Here we look at 7 crystals that contain manganese. Their elastic constant C11, shear modulus, elastic constant C13 and formation energy, as listed below, are results of calculations with PET-OMat-S, performed in UPET.

| crystal | structure | C11 (GPa) | shear modulus (GPa) | C13 (GPa) | formation energy (eV/atom) |
|---|---|---|---|---|---|
| MgMnTe2 | R3m | 57 | 11.63 | 25.36 | -0.493 |
| Mn3RuTe8 | R-3 | 200 | 70.26 | 47.86 | -0.215 |
| NbMnC | I-4m2 | 323 | 54.44 | 72.76 | -0.084 |
| MnFe2Ni12Pd | R-3m | 323 | 88.21 | 94.72 | -0.056 |
| LuMnCoSi2 | I-4m2 | 211 | 65.62 | 99.43 | -0.695 |
| Mn3Co3Pt2 | P4mm | 206 | 70.89 | 119.58 | -0.094 |
| MnFeNi9Pt | P4mm | 256 | 89.05 | 148.73 | -0.090 |

Among these crystals, the formation energy is highest for MnFe2Ni12Pd and lowest for LuMnCoSi2, with values of -0.056 eV/atom and -0.695 eV/atom respectively. Broadly speaking, the formation energy increases with the elastic constant C11 in this set, so that a higher elastic constant C11 generally means a higher formation energy. Not every crystal fits this picture. For LuMnCoSi2 the elastic constant C11 is 211 GPa, which is higher than the 200 GPa of Mn3RuTe8, but for Mn3RuTe8 the formation energy is -0.215 eV/atom, and that of LuMnCoSi2, -0.695 eV/atom, is lower.

It should be kept in mind that such calculations cannot show whether every one of these crystals can be made, and some of them exist only on paper.